These are calculated values, not measured ones: lattice parameter a and lattice parameter b for 13 crystals of space group P2/m that contain tellurium, computed with vdW-DF-cx using SIESTA 5.4.2. The mean atomic mass is not a calculated result. It follows directly from the chemical formula.

```
crystal     a (Å)  b (Å)  mean atomic mass (u)
HfPtTe4      6.36  4.003                147.33
NbPtTe2S2    5.73  3.389                101.22
TaPtTe2S2    5.83  3.398                115.89
CaY2Te2Se2   7.14  4.259                 90.15
ZrTaTe2S2    6.27  3.552                 98.58
TiPtTe2S2    5.91  3.513                 93.71
HfTeSe       6.48  3.804                128.35
ZrTaTe4      6.60  3.803                130.43
ZrTiSn2Te8   6.46  3.923                116.44
CaY2Te4      7.44  4.349                104.04
VCrTe4       6.29  3.732                102.22
BiSbTe3      7.54  4.342                142.71
VPtTe2S2     5.98  3.363                 94.22
```

There is a tendency for the lattice parameter b to be larger where the lattice parameter a is larger. An exception to this is ZrTaTe4 compared with HfPtTe4. Its lattice parameter a is larger (6.60 Å against 6.36 Å), and still its lattice parameter b (3.803 Å) is smaller than that of HfPtTe4 (4.003 Å). The series VPtTe2S2 3.363 Å, NbPtTe2S2 3.389 Å, TaPtTe2S2 3.398 Å changes one element down a group, and the lattice parameter b increases at every step.